**Crystals of space group Fd-3m that contain oxygen: volume per atom and elastic constant C11**

The table lists the volume per atom and elastic constant C11 of 8 crystals of space group Fd-3m that contain oxygen, calculated with MACE-MPA-0+D3(BJ) in MACE 0.3.16.

| crystal | volume per atom (Å³) | C11 (GPa) |
|---|---|---|
| SnO2 | 29.82 | 71 |
| GeO2 | 21.23 | 124 |
| SiO2 | 17.17 | 187 |
| Ba2Ta2O7 | 15.15 | 221 |
| Sr2Ta2O7 | 13.93 | 236 |
| Ta2Zn2O7 | 12.31 | 269 |
| La2Si2O7 | 11.27 | 336 |
| CO2 | 10.32 | 425 |

The order of the crystals by elastic constant C11 is the exact reverse of their order by volume per atom. Of all entries, CO2 has the highest elastic constant C11, at 425 GPa, and SnO2 the lowest, at 71 GPa.